**Calculated values of formation energy, Young's modulus and transverse speed of sound, crystals of space group C2 that contain arsenic**

Values of formation energy, Young's modulus and transverse speed of sound were calculated for 16 crystals of space group C2 that contain arsenic using PET-OMAD-S in UPET and are tabulated here.

```
crystal	formation energy (eV/atom)	Young's modulus (GPa)	transverse speed of sound (km/s)
Nb3AsP2	-0.98	222.89	3.5
Al2Ga4As3P2N	-0.39	112.58	3.1
Al2Ga4As3P3	-0.40	101.54	3.1
In2B2SbAs2P	0.06	118.62	2.9
Ta4As3P	-0.70	243.26	2.8
Cd2SiGeAs2P2	-0.11	82.55	2.6
In7As2P5	-0.20	76.74	2.4
MgZnSi2Sb2As2	-0.07	64.73	2.4
Zn4SiSn3As8	-0.13	75.02	2.3
Mg2Ge2SbAs2P	-0.19	57.88	2.3
Al2Ga2InSb4As	-0.14	65.85	2.3
Al2GaIn2Sb4As	-0.12	62.50	2.2
Al4GaIn5Sb8As2	-0.12	59.56	2.1
Zn4SiPb3As8	0.00	62.25	1.9
Cd2As3P	-0.05	53.88	1.9
K4Na4SiGe3As8	-0.33	20.34	1.5
```

Across the table, Nb3AsP2 is at the top end of the transverse speed of sound range with 3.5 km/s, and K4Na4SiGe3As8 is at the bottom end with 1.5 km/s. Crystals with a higher transverse speed of sound tend to have a higher Young's modulus as well, though not without exception. Compare Al2Ga4As3P2N and Ta4As3P: the transverse speed of sound is 3.1 km/s for Al2Ga4As3P2N and 2.8 km/s for Ta4As3P, so Al2Ga4As3P2N has the higher transverse speed of sound. Its Young's modulus is nevertheless lower, at 112.58 GPa against 243.26 GPa. Averaged over the 9 crystals that contain phosphorus, the transverse speed of sound is 2.7 km/s. For the rest of the table the mean is 2.1 km/s.